## Effective hole mass, Young's modulus and bulk modulus for a set of crystals that contain gallium

We calculate the effective hole mass, Young's modulus and bulk modulus of 8 crystals that contain gallium. We use PBEsol and run the calculations in VASP. The table below shows the results.

\begin{tabular}{lrrrr}
\hline
crystal & structure & hole mass (mₑ) & Young's modulus (GPa) & bulk modulus (GPa) \\
\hline
Ga5SbAs2P2 & I-4m2 & 0.1 & 107.5 & 70.5 \\
AlGaIn3P5 & Imm2 & 0.2 & 96.4 & 73.6 \\
Ga2CuPSeS & C222\_1 & 0.2 & 99.8 & 80.5 \\
AlGa2In2P5 & Cm & 0.2 & 105.9 & 76.8 \\
Mg2GaCuSe4 & I-42m & 0.4 & 53.5 & 57.5 \\
Ga2InB2N5 & I-4m2 & 0.5 & 325.3 & 227.7 \\
ScGaInBN4 & P2/m & 0.7 & 127.5 & 113.7 \\
Cs2LiGaH6 & P-3m1 & 0.8 & 35.9 & 20.8 \\
\hline
\end{tabular}

Crystals with a higher Young's modulus mostly have a higher bulk modulus as well. An exception is Ga5SbAs2P2 against Ga2CuPSeS: Ga5SbAs2P2 has the higher Young's modulus of the two (107.5 GPa against 99.8 GPa), yet its bulk modulus of 70.5 GPa is lower than that of Ga2CuPSeS (80.5 GPa). The bulk modulus of Ga2InB2N5 is 227.7 GPa. This is the highest value here. The lowest value belongs to Cs2LiGaH6, at 20.8 GPa. The mean bulk modulus is 122.9 GPa for the 4 crystals that contain indium and 57.3 GPa for all others.